The Fermi velocity, density of states near the Fermi level, density and mean nearest-neighbour distance shown below for 6 crystals that contain hafnium were calculated with LDA, with every run done in VASP.

| crystal | structure | mean Fermi velocity (×10⁵ m/s) | DOS within 0.2 eV of the Fermi level (states/eV per atom) | density (g/cm³) | mean nearest-neighbour distance (Å) |
|---|---|---|---|---|---|
| HfRu | CsCl type | 6.95 | 0.2 | 14.4 | 2.754 |
| HfTeSe | P3m1 | 4.69 | 0.2 | 8.3 | 2.702 |
| HfTaC2 | P-3m1 | 5.88 | 0.3 | 13.3 | 2.275 |
| HfN | rock salt | 11.21 | 0.3 | 14.4 | 2.231 |
| HfVCN | R3m | 4.16 | 0.4 | 10.6 | 2.122 |
| HfCuN2 | P3m1 | 2.65 | 0.9 | 10.0 | 1.978 |

Sorting the table by density of states near the Fermi level shows the mean nearest-neighbour distance mostly decreasing as the density of states near the Fermi level increases. At the two ends of the mean nearest-neighbour distance range stand HfRu, at the top with 2.754 Å, and HfCuN2, at the bottom with 1.978 Å.